Below you will find 11 crystals that contain bismuth. Their formation energy and minimum direct gap were calculated with LDA, and VASP 6.6.1 was the program used. Calculations of this kind do not tell us whether all of these crystals can be made, and some of them exist only on paper.

| crystal | formation energy (eV/atom) | minimum direct gap (eV) |
|---|---|---|
| TaPb2BiO6 (R-3) | -2.095 | 1.90 |
| Bi2Se3 (Pnma) | -0.347 | 0.85 |
| LuSc2BiO6 (P4/mmm) | -2.885 | 1.33 |
| InBiSO2 (I4mm) | -1.212 | 0.97 |
| TaPb2BiO6 (I4/m) | -2.019 | 1.70 |
| TlBiTeSe (R3m) | -0.327 | 0.17 |
| Ba8Bi4NF (C2/m) | -1.296 | 0.21 |
| LaAl2BiO6 (P4/mmm) | -3.122 | 3.32 |
| TaSn2BiO6 (R-3) | -2.065 | 2.14 |
| AgBiTe2 (R3m) | 0.075 | 0.62 |
| Lu2GaBiO6 (P-6m2) | -2.749 | 2.92 |

One trend stands out: when the minimum direct gap is larger, the formation energy is in most cases lower. Looking closely, TaSn2BiO6 and LuSc2BiO6 do not fit the pattern. The minimum direct gap is 2.14 eV for TaSn2BiO6 and 1.33 eV for LuSc2BiO6, while the formation energy is -2.065 eV/atom for TaSn2BiO6 and -2.885 eV/atom for LuSc2BiO6, so the formation energy of TaSn2BiO6 is higher. Of the crystals listed, 7 contain oxygen. Their mean formation energy is -2.307 eV/atom, while the others have a mean of -0.474 eV/atom.